The density of states near the Fermi level, surface energy and work function tabulated here were calculated for 12 films with (110) faces. The calculations used PBEsol and were run in ABINIT.

```
crystal        crystal structure    film  DOS within 0.2 eV of the Fermi level (states/eV per atom)  surface energy (J/m²)  work function (eV)
Li(110)                      bcc   4.9 Å                                                       0.51                   0.52               3.402
LiAl(110)                  Fd-3m   6.7 Å                                                       0.26                   0.83               4.096
Li2ScAg2(110)               C2/m   3.5 Å                                                       0.78                   1.04               2.825
CeS(110)               rock salt  11.9 Å                                                       2.96                   1.40               2.455
ZnNi(110)                 P4/mmm   5.7 Å                                                       0.43                   1.91               4.654
Ti(110)                      fcc  10.0 Å                                                       1.63                   2.05               3.404
WSiGe(110)                  I4mm  11.5 Å                                                       0.62                   2.24               4.417
Ti2AlMo(110)             Heusler   6.7 Å                                                       1.11                   2.27               4.564
TiAlRu2(110)             Heusler   8.5 Å                                                       0.69                   2.57               4.697
Ta(110)                      bcc  13.9 Å                                                       1.24                   2.59               4.833
MnFe(110)              CsCl type   5.9 Å                                                       1.54                   3.16               5.028
W(110)                       bcc  11.2 Å                                                       0.70                   3.60               4.864
```

At 5.028 eV, the work function of MnFe(110) exceeds that of every other entry, and at 2.455 eV, the work function of CeS(110) is below all the rest. Crystals with a higher surface energy tend, on the whole, to have a larger work function as well.

One departure from the trend involves CeS(110) and Li(110). The surface energy is 1.40 J/m² for CeS(110) and 0.52 J/m² for Li(110), whereas the work function is 2.455 eV and 3.402 eV respectively, so the work function of CeS(110) is smaller despite its higher surface energy. Likewise, WSiGe(110) has a higher surface energy than ZnNi(110) (2.24 J/m² and 1.91 J/m² respectively), whereas its work function, at 4.417 eV, is smaller than that of ZnNi(110), at 4.654 eV. The 3 crystals that contain lithium have a mean work function of 3.441 eV, against 4.324 eV for the rest.